**Crystals with the half-Heusler structure that contain antimony: maximum instantaneous d-shell moment and maximum lasting d-shell moment**

Listed are 8 crystals with the half-Heusler structure that contain antimony with their maximum instantaneous d-shell moment and maximum lasting d-shell moment, as calculated with PBEsol+DMFT in w2dynamics. The underlying structures come from a prior relaxation with r2SCAN. The DMFT results are for the paramagnetic state at 600 K. Mean atomic masses follow from the chemical formulas and are not results of the calculations.

```
crystal  max. instantaneous moment of a d shell (μB)  max. lasting moment of a d shell (μB)  mean atomic mass (u)
ScPdSb                                           0.7                                   0.01                  91.0
MgNiSb                                           0.9                                   0.06                  68.3
ZnNiSb                                           0.9                                   0.04                  81.9
InNiSb                                           1.0                                   0.04                  98.4
NiSnSb                                           1.0                                   0.06                  99.7
HfRhSb                                           1.2                                   0.02                 134.4
TaRuSb                                           1.4                                   0.00                 134.6
MnRhSb                                           3.9                                   3.80                  93.2
```

Of the crystals listed, MnRhSb has the largest maximum instantaneous d-shell moment (3.9 μB) and ScPdSb the smallest maximum instantaneous d-shell moment (0.7 μB). Where the maximum instantaneous d-shell moment is larger, the mean atomic mass is mostly higher as well. Against this tendency, MnRhSb has a larger maximum instantaneous d-shell moment than NiSnSb (3.9 μB against 1.0 μB) and still a lower mean atomic mass (93.2 u against 99.7 u).